The table below lists Poisson's ratio, elastic constant C12 and shear modulus for 12 crystals that contain tantalum. All values were calculated with PBE+D3(BJ) in VASP.

```
crystal	structure	Poisson's ratio	C12 (GPa)	shear modulus (GPa)
TaS2	R3m	0.2456	66.88	35.5
TaWS4	P-6m2	0.2419	61.02	39.2
TaSeS	P6_3mc	0.2811	59.45	28.2
TaSe2	P6_3/mmc	0.2825	54.14	26.1
TaWSe3S	P3m1	0.2407	51.48	35.8
HfTaSe4	P-6m2	0.2193	49.36	32.1
TiTaSe4	P-6m2	0.2251	47.89	34.0
TaNbW2Se8	P-6m2	0.2328	45.74	35.6
TaS2	CdI2 type	0.1925	31.48	41.4
TaSe2	CdI2 type	0.2013	24.55	36.3
HfTaSe3S	P3m1	0.2026	23.98	30.4
TaF5	I4/m	0.2024	8.21	18.5
```

For elastic constant C12, TaS2 (R3m) is at the top with 66.88 GPa. TaF5 is at the bottom with 8.21 GPa. Crystals with a higher elastic constant C12 mostly have a higher Poisson's ratio as well. It is a tendency, not a strict rule. Against this, TaS2 (R3m) has a higher elastic constant C12 than TaSe2 (P6_3/mmc) (66.88 GPa against 54.14 GPa). Its Poisson's ratio, 0.2456, is lower than that of TaSe2 (P6_3/mmc), 0.2825. HfTaSe4 and TaNbW2Se8 also go against the tendency. With 49.36 GPa against 45.74 GPa, HfTaSe4 has the higher elastic constant C12. Its Poisson's ratio of 0.2193 is still lower than the 0.2328 of TaNbW2Se8.